Calculated maximum zone-centre phonon frequency without LO shift and minimum optical phonon frequency for crystals of space group P3m1

This file holds maximum zone-centre phonon frequency without LO shift and minimum optical phonon frequency for 11 crystals of space group P3m1. The values come from PET-OMat-S calculations run in UPET.

| crystal | max. phonon at Γ, no LO shift (cm⁻¹) | min. optical phonon at Γ (cm⁻¹) |
|---|---|---|
| Mn5HgTe4Se2 | 213 | 18 |
| Zr3CrMo4N8 | 567 | 64 |
| Fe2CuPd | 262 | −83 |
| AlGa5SbN5 | 736 | 37 |
| NiWMo | 221 | 43 |
| InTlSbN | 472 | 24 |
| Be2HgTe2S | 573 | 25 |
| Hf3Ge2SnC2 | 664 | −26 |
| Ge2Pb3C | 415 | 24 |
| NbAl2Co8Ag | 369 | 55 |
| GaIn5Sb6 | 187 | 22 |

The minimum optical phonon frequency is highest for Zr3CrMo4N8 and lowest for Fe2CuPd. The values are 64 cm⁻¹ and −83 cm⁻¹. Knowing the minimum optical phonon frequency of a crystal here does not help predict its maximum zone-centre phonon frequency without LO shift.

A negative phonon frequency in this table is an imaginary frequency. It shows that the structure, as given, is not stable.